Listed below are 20 crystals of space group P3m1 that contain palladium together with their density and volume per atom. The values come from PET-OMat-S calculations performed in UPET. The mean atomic mass is not a calculated result but follows directly from the chemical formula.

```
crystal       density (g/cm³)  mean atomic mass (u)  volume per atom (Å³)
InAu3Pd                  13.3                   162                20.329
Au7Pd2Sn3                14.2                   162                18.945
CuAu3Pd                  13.6                   152                18.627
AuPdSn2                  10.1                   135                22.178
InAuPd2                  12.2                   131                17.842
FePdPt                   13.7                   119                14.486
AgPd                     10.8                   107                16.432
CoPd3Te2Se2               8.5                    99                19.419
InCuPd                    9.7                    95                16.244
Pd3Pt2Si3Ge2              9.1                    94                17.211
Cu5Pd4Sn3                 9.8                    92                15.449
Ni2Cu3Pd4Sn3             10.0                    91                15.140
In3Ni2Cu3Pd4              9.9                    90                15.098
Co2Ni2PdPt               11.7                    89                12.655
Ni2Pd2Te2SeS              7.9                    87                18.228
Co7Pd2Sn3                 9.7                    82                14.022
NiPdGe                    9.4                    79                14.070
Pd2RuMo3Si3               7.6                    76                16.751
FeCoPd                    9.5                    74                12.882
Fe2NiPd                   9.1                    69                12.618
```

The mean atomic masses and volumes per atom broadly follow each other: where the mean atomic mass is higher, the volume per atom is mostly larger too. The trend does not hold for FePdPt and Ni2Pd2Te2SeS. Although the mean atomic mass of FePdPt is higher (119 u compared with 87 u), its volume per atom of 14.486 Å³ is smaller than the 18.228 Å³ of Ni2Pd2Te2SeS. The 5 crystals that contain gold have a mean volume per atom of 19.584 Å³, compared with 15.380 Å³ for the others. These results do not indicate whether every crystal listed can be made. Some of them exist only on paper.